## Comparing c-axis Drude plasma energy and phonon-limited resistivity at 300 K across crystals of space group I4/mmm

We used the unnamed code with PBEsol to calculate the c-axis Drude plasma energy and phonon-limited resistivity at 300 K of 11 crystals of space group I4/mmm. The table shows what came out.

| crystal | c-axis Drude plasma energy (eV) | resistivity from phonons at 300 K (μΩ cm) |
|---|---|---|
| Zr3In | 2.939 | 46.59 |
| HfTi2C3 | 3.169 | 20.14 |
| LuNi2B2C | 4.529 | 39.35 |
| NbSi2 | 4.683 | 11.67 |
| LaAu2Ge2 | 5.285 | 24.13 |
| YOs2Si2 | 5.738 | 15.88 |
| NiCu2 | 6.010 | 2.90 |
| CaCu2Si2 | 6.598 | 8.40 |
| TiTa2C3 | 6.692 | 14.53 |
| VW2 | 6.837 | 3.90 |
| Cu3Sn | 7.442 | 5.58 |

The highest phonon-limited resistivity at 300 K we found belongs to Zr3In, at 46.59 μΩ cm. The lowest belongs to NiCu2, at 2.90 μΩ cm. Crystals with a higher c-axis Drude plasma energy mostly have a lower phonon-limited resistivity at 300 K. This does not hold for YOs2Si2 and NbSi2, though: the c-axis Drude plasma energy of YOs2Si2 is higher (5.738 eV compared with 4.683 eV), yet its phonon-limited resistivity at 300 K is higher than that of NbSi2 (15.88 μΩ cm compared with 11.67 μΩ cm). The 3 crystals that contain copper have a mean phonon-limited resistivity at 300 K of 5.63 μΩ cm, compared with 22.02 μΩ cm for the others.